## Sheets that contain sulfur: band gap, ionisation energy and electron affinity

Here you will find 9 sheets that contain sulfur, each with its band gap, ionisation energy and electron affinity as calculated in VASP at the r2SCAN+D3(BJ) level. The crystal structures were relaxed with PBE+D3(BJ) before these calculations.

| crystal | form | band gap (eV) | ionisation energy (eV) | electron affinity (eV) |
|---|---|---|---|---|
| InS | single layer | 2.4 | 6.698 | 4.329 |
| SnS2 | single layer | 1.9 | 7.073 | 5.183 |
| GaInS2 | 4 layers | 1.7 | 5.950 | 4.263 |
| Bi2S3 | 2 layers | 1.6 | 5.715 | 4.077 |
| GeS2 | 4 layers | 1.6 | 5.908 | 4.314 |
| Bi2S2O | single layer | 1.2 | 5.130 | 3.961 |
| Sb4Se3S3 | 2 layers | 1.1 | 5.348 | 4.214 |
| Sb2Te2S | single layer | 1.1 | 5.238 | 4.185 |
| Sb4Te3S3 | single layer | 0.8 | 5.342 | 4.501 |

In general, where the band gap is larger, the ionisation energy is higher too, with some exceptions. It does not hold for Bi2S2O and Sb4Te3S3. Here the crystal with the larger band gap, Bi2S2O (1.2 eV against 0.8 eV), is also the one whose ionisation energy is lower (5.130 eV against 5.342 eV). Averaged over the 3 crystals that contain antimony, the band gap is 1.0 eV. For the rest it is 1.7 eV. Looking at the band gap, Sb4Te3S3 is at the low end of the table with 0.8 eV and InS at the high end with 2.4 eV.